For 8 crystals that contain sulfur, the table reports the net spin moment per atom and mean nearest-neighbour distance. These are calculated values: VASP was used with rev-vdW-DF2 throughout.

| crystal | structure | net moment per atom (μB) | mean nearest-neighbour distance (Å) |
|---|---|---|---|
| MnBiS3 | C2/m | 0.00 | 2.408 |
| Fe3Se2S | P4/nmm | 0.01 | 2.228 |
| NbReMo2S8 | P3m1 | 0.03 | 2.423 |
| Re2SeS3 | P3m1 | 0.03 | 2.424 |
| NbReSe2S2 | P-6m2 | 0.05 | 2.502 |
| VSnSe3S | P3m1 | 0.18 | 2.579 |
| TaFeTe2S2 | P-6m2 | 0.24 | 2.561 |
| MnSb2S4 | C2/m | 0.71 | 2.527 |

The net spin moment per atom ranges from 0.00 μB for MnBiS3 to 0.71 μB for MnSb2S4. The mean nearest-neighbour distance and the net spin moment per atom tend to go together in this table: a larger mean nearest-neighbour distance usually comes with a larger net spin moment per atom. Compare VSnSe3S with MnSb2S4. Although VSnSe3S has the larger mean nearest-neighbour distance (2.579 Å, against 2.527 Å for MnSb2S4), its net spin moment per atom of 0.18 μB is smaller than the 0.71 μB of MnSb2S4.